This table holds the calculated effective electron mass, minimum direct gap, effective hole mass and mean nearest-neighbour distance of 7 crystals of four elements. The calculations were done in CP2K 2026.2 at the LDA level.

\begin{tabular}{lrrrr}
\hline
crystal & electron mass (mₑ) & minimum direct gap (eV) & hole mass (mₑ) & mean nearest-neighbour distance (Å) \\
\hline
AlBSbAs (R3m) & 0.312 & 1.41 & 0.232 & 2.2113 \\
Al4Te2SeS (Pm) & 0.494 & 0.89 & 0.537 & 2.4407 \\
AlGa2InO6 (Cm) & 0.244 & 2.28 & 0.760 & 1.8801 \\
ScBiTeSe2 (R3m) & 0.511 & 0.69 & 0.399 & 2.7948 \\
VGaSi2O8 (I-4m2) & 2.002 & 1.50 & 1.676 & 1.6632 \\
Ca3MgC4N8 (R-3m) & 0.587 & 3.64 & 0.836 & 1.5041 \\
Cd5TeSeS3 (Imm2) & 0.056 & 0.35 & 0.153 & 2.5685 \\
\hline
\end{tabular}

The mean nearest-neighbour distance is largest for ScBiTeSe2 (2.7948 Å) and smallest for Ca3MgC4N8 (1.5041 Å). Crystals with a larger minimum direct gap mostly have a smaller mean nearest-neighbour distance. AlGa2InO6 and VGaSi2O8 go against this tendency. With a minimum direct gap of 2.28 eV, AlGa2InO6 is above VGaSi2O8 (1.50 eV), while the mean nearest-neighbour distance of AlGa2InO6, 1.8801 Å, is larger than that of VGaSi2O8, 1.6632 Å.